Crystals of space group P-6m2 that contain fluorine: minimum direct gaps

The minimum direct gaps were calculated for 6 crystals of space group P-6m2 that contain fluorine. The method is G0W0@PBE. The program is VASP 6.6.1. Before these calculations, the structures were relaxed with PBE. Mean atomic mass is fixed by the formula. It is not an output of the calculations.

\begin{tabular}{lrr}
\hline
crystal & mean atomic mass (u) & minimum direct gap (eV) \\
\hline
KCaCO3F & 22.60 & 6.88 \\
KPbCO3F & 46.47 & 5.52 \\
HfInN2F & 68.06 & 1.08 \\
KCdCO3F & 32.93 & 3.86 \\
KSrCO3F & 29.39 & 6.69 \\
HfGaN2F & 59.05 & 2.44 \\
\hline
\end{tabular}

Crystals with a larger minimum direct gap mostly have a lower mean atomic mass. KPbCO3F is an exception. Its minimum direct gap is larger than that of KCdCO3F (5.52 eV against 3.86 eV). But its mean atomic mass is higher: 46.47 u against 32.93 u. The largest value of the minimum direct gap is 6.88 eV, for KCaCO3F. The smallest is 1.08 eV, for HfInN2F.